The following table holds calculated values. It gives the shear modulus, minimum optical phonon frequency and elastic constant C13 for 8 crystals of four elements. The calculations used MACE-MPA-0 in MACE 0.3.16. Mean atomic mass comes directly from the formula. The calculations do not produce it.

| crystal | structure | mean atomic mass (u) | shear modulus (GPa) | min. optical phonon at Γ (cm⁻¹) | C13 (GPa) |
|---|---|---|---|---|---|
| TiMoCN | P4mm | 42 | 137.89 | 92.35 | 145.7 |
| CeTiSO2 | P4/mmm | 50 | 47.95 | -156.57 | 77.6 |
| Sc2BiBrO4 | P4/mmm | 55 | 26.24 | 27.78 | 41.2 |
| RuMoCN | P-6m2 | 56 | 86.31 | 41.29 | 201.6 |
| Ba3Zr2PbO9 | P-3m1 | 63 | 71.85 | -49.90 | 88.0 |
| Co3Mo3SiGe2 | P-6 | 71 | 75.14 | 73.06 | 196.9 |
| Ca4BiSbO | I4mm | 72 | 31.16 | 65.87 | 23.6 |
| MgTiNi2Bi2 | R3m | 101 | 38.34 | 65.39 | 50.9 |

The highest shear modulus belongs to TiMoCN. The lowest shear modulus belongs to Sc2BiBrO4. Crystals with a higher shear modulus mostly have a higher elastic constant C13 as well. Compare TiMoCN with RuMoCN. The shear modulus is higher for TiMoCN (137.89 GPa against 86.31 GPa). The elastic constant C13 is lower for TiMoCN (145.7 GPa against 201.6 GPa). This runs against the tendency. The 3 crystals that contain molybdenum have a mean shear modulus of 99.78 GPa. The remaining crystals have a mean of 43.11 GPa.

By convention, the table reports an imaginary phonon frequency as a negative value. When such a value appears, the structure is not stable in this form.